### Maximum gap near the Fermi level and change in volume per atom for point defects in crystals that contain aluminium

This table holds 9 point defects in crystals that contain aluminium. Its columns give the maximum gap near the Fermi level and change in volume per atom. All values came from PBEsol calculations in VASP.

| crystal | crystal structure | defect | max. gap near the Fermi level (eV) | change in volume (%) |
|---|---|---|---|---|
| Sc3Al2GaN6 | Cm | In-doped, cell of 24 atoms | 2.71 | 3.87 |
| AlN | Cmc2_1 | 12.5% Cd, +3% biaxial strain in the (10-10) plane | 2.56 | 2.69 |
| Al4As3P | Pmm2 | Ge-doped, cell of 32 atoms | 0.92 | 0.27 |
| AlSb | wurtzite | Sn-doped, −0.75% biaxial strain in the (0001) plane, cell of 36 atoms | 0.94 | 0.23 |
| AlGa5N6 | P3m1 | 6.67% Si | 1.81 | 0.08 |
| LaAlO3 | Imma | 12.5% Ce | 3.43 | -0.22 |
| AlGa2AsP2 | I-4m2 | Zn-doped, cell of 30 atoms | 1.23 | -0.25 |
| AlInP2 | P3m1 | C-doped, cell of 36 atoms | 1.33 | -2.61 |
| Al3GaP4 | Cc | 12.5% C | 1.18 | -6.21 |

LaAlO3 with 12.5% Ce had the largest maximum gap near the Fermi level in the table, 3.43 eV. Ge-doped Al4As3P had the smallest, 0.92 eV. In these crystals, the change in volume per atom did not follow the maximum gap near the Fermi level in any clear way. The 4 crystals that contain phosphorus had a mean maximum gap near the Fermi level of 1.17 eV. The others averaged 2.29 eV.